### Computed values for films with (110) faces: minimum direct gap, ionisation energy and electron affinity

This table gives 14 films with (110) faces and their minimum direct gap, ionisation energy and electron affinity. All values come from PBE calculations run in CP2K. All structures were first relaxed with PBEsol. The values were then calculated on these structures.

| crystal | crystal structure | film | minimum direct gap (eV) | ionisation energy (eV) | electron affinity (eV) |
|---|---|---|---|---|---|
| ZrHfO4(110) | I4_1/a | 3.6 Å | 3.815 | 6.17 | 2.424 |
| NbGaO4(110) | C2/m | 10.8 Å | 3.418 | 7.25 | 3.885 |
| In2Si2O7(110) | C2/m | 15.6 Å | 2.584 | 7.26 | 4.857 |
| Mg3Zn2O5(110) | I4/mmm | 8.5 Å | 2.525 | 4.93 | 2.792 |
| Zn2SiO4(110) | I-42d | 9.9 Å | 2.311 | 7.71 | 5.449 |
| GeSe2(110) | I-42d | 10.2 Å | 1.378 | 5.86 | 4.500 |
| Al5As2P3(110) | – | 10 Å, As at the surface | 1.322 | 5.53 | 4.688 |
| Sc3In2N5(110) | I4/mmm | 9.1 Å | 1.129 | 4.15 | 3.017 |
| InP(110) | zinc blende | 16.6 Å | 1.053 | 5.28 | 4.231 |
| InCuSe2(110) | I-42d | 6.1 Å | 0.997 | 5.10 | 4.437 |
| YScInN3(110) | I4mm | 9.4 Å | 0.894 | 3.69 | 2.794 |
| SrCaPBr(110) | – | 9 Å, Ca at the surface | 0.868 | 3.35 | 2.482 |
| LaH3(110) | Fm-3m | 5.8 Å | 0.808 | 2.51 | 1.863 |
| InAs(110) | – | 11 Å, As at the surface | 0.666 | 4.83 | 4.161 |

The table shows a tendency. The larger the minimum direct gap, the higher the ionisation energy, in most cases. Compare ZrHfO4(110) and Zn2SiO4(110). The minimum direct gap is 3.815 eV for ZrHfO4(110) and 2.311 eV for Zn2SiO4(110). The ionisation energy is 6.17 eV for ZrHfO4(110) and 7.71 eV for Zn2SiO4(110). So ZrHfO4(110) has the larger minimum direct gap but the lower ionisation energy. The minimum direct gap of Mg3Zn2O5(110), 2.525 eV, is larger than the 1.322 eV of Al5As2P3(110). Even so, the ionisation energy of Mg3Zn2O5(110) is lower, at 4.93 eV compared with 5.53 eV for Al5As2P3(110). This is also an exception. The mean minimum direct gap is 2.931 eV for the 5 crystals that contain oxygen. It is 1.013 eV for the rest. The minimum direct gap of ZrHfO4(110) is 3.815 eV. This is the largest value in the table. The minimum direct gap of InAs(110) is the smallest, at 0.666 eV.